Calculated net spin moments per atom of crystals of space group Immm

Scope: 17 crystals of space group Immm. Quantities: net spin moments per atom. Method: r2SCAN, run in VASP. Structures: relaxed in advance with PBE, not with the method used for these values. Unlike the other columns, the mean atomic mass is fixed by the formula alone.

| crystal | mean atomic mass (u) | net moment per atom (μB) |
|---|---|---|
| Fe3Pt2 | 111.54 | 1.995 |
| Hf2TiSe6 | 97.63 | 0.066 |
| CsFeS2 | 63.22 | 0.000 |
| Co3Cu2 | 60.78 | 1.102 |
| Ta3CrO8 | 60.24 | 0.229 |
| Fe2Ni3 | 57.55 | 1.571 |
| MnFeCo2 | 57.16 | 2.419 |
| Fe3Ni2 | 56.98 | 1.960 |
| Sr2MnO3 | 46.36 | 0.591 |
| HfTiV2O8 | 38.02 | 0.167 |
| Ti2TaVO8 | 37.97 | 0.167 |
| TiRu2GeO8 | 37.55 | 0.333 |
| Fe2MoB4 | 35.84 | 0.307 |
| ZrTi2RuO8 | 34.67 | 0.167 |
| Na2CuO2 | 28.30 | 0.200 |
| V3CrO8 | 27.73 | 0.417 |
| CoH4Cl2O2 | 18.43 | 0.333 |

The net spin moment per atom ranges from 0.000 μB for CsFeS2 to 2.419 μB for MnFeCo2. No clear relation between the net spin moment per atom and the mean atomic mass is apparent in these data. Mean net spin moment per atom: 1.375 μB for the 6 crystals that contain iron, 0.343 μB for the rest.